Point defects in crystals that contain bismuth: defect formation energy and density of states near the Fermi level

GPAW 26.7.0 calculations with PBEsol supplied the defect formation energy and density of states near the Fermi level of the 15 point defects in crystals that contain bismuth tabulated below.

```
crystal      crystal structure                                             defect  defect formation energy (eV)  DOS within 0.4 eV of the Fermi level (states/eV per atom)
Ba2BiSb2                  Immm                       Ba vacancy, cell of 24 atoms                           3.3                                                      0.463
PtBi2                     Pa-3                  Bi interstitial, cell of 25 atoms                           3.0                                                      0.422
Cu3AuSn2Bi2               P3m1                  Bi interstitial, cell of 33 atoms                           1.9                                                      0.353
Pt4Bi7Sb                    R3  Pt-on-Bi antisite (site 3 of 3), cell of 24 atoms                           1.7                                                      0.425
Cu2SnBi                  P-6m2                Bi-on-Cu antisite, cell of 32 atoms                           1.5                                                      0.343
InBiH6                  P4/mmm                       Bi vacancy, cell of 31 atoms                           1.3                                                      0.094
Ga3Bi2As                  Imm2                Ga-on-As antisite, cell of 30 atoms                           1.1                                                      0.199
Ga6Bi5Sb                  Pmm2         Ga vacancy (site 4 of 4), cell of 23 atoms                           1.0                                                      0.359
In2Bi                 P6_3/mmc                       Bi vacancy, cell of 35 atoms                           0.9                                                      0.473
AuBiTe4                   P2/m         Te vacancy (3-fold site), cell of 23 atoms                           0.9                                                      0.420
MgCuBi            half-Heusler                       Mg vacancy, cell of 23 atoms                           0.8                                                      0.217
PdBi                 NiAs type                Pd-on-Bi antisite, cell of 32 atoms                           0.8                                                      0.521
NaBi3                 P6_3/mmc                Bi-on-Na antisite, cell of 24 atoms                           0.7                                                      0.505
Na6TlBi                   R-3m                       Tl vacancy, cell of 31 atoms                           0.5                                                      0.348
Pd3Bi2S2                  R-3m                       Pd vacancy, cell of 27 atoms                           0.2                                                      0.413
```

In this set, the defect formation energy does not follow the density of states near the Fermi level in any recognizable way. The defect formation energy ranges from 0.2 eV for the Pd vacancy in Pd3Bi2S2 to 3.3 eV for the Ba vacancy in Ba2BiSb2. All defects here are neutral. Their energies refer to atoms exchanged with the pure elements.